A table of net spin moment per atom and formation energy for crystals of space group I-43m

What follows is a table of 9 crystals of space group I-43m with their net spin moment per atom and formation energy, each value calculated with PBE+U in VASP.

```
crystal     net moment per atom (μB)  formation energy (eV/atom)
Mg4V6WO16                       0.44                      -2.469
Rb3GdO3                         1.00                      -2.022
Sr4V6WO16                       0.44                      -2.628
EuAl12Tl16                      0.26                       0.152
Na10EuCd12                      0.31                      -0.067
Sr4V6O13                        0.52                      -2.645
Cr4Cd3O6F6                      0.63                      -1.943
Mn3Pd4O6F6                      0.41                      -1.462
Gd6Ir6As17                      0.00                      -0.587
```

The net spin moment per atom and the formation energy broadly run against each other here, so that a larger net spin moment per atom usually comes with a lower formation energy. Not every pair fits, though. Cr4Cd3O6F6 has a net spin moment per atom of 0.63 μB and Sr4V6WO16 one of 0.44 μB, so Cr4Cd3O6F6 is the one with the larger net spin moment per atom, and still its formation energy of -1.943 eV/atom is higher than the -2.628 eV/atom of Sr4V6WO16.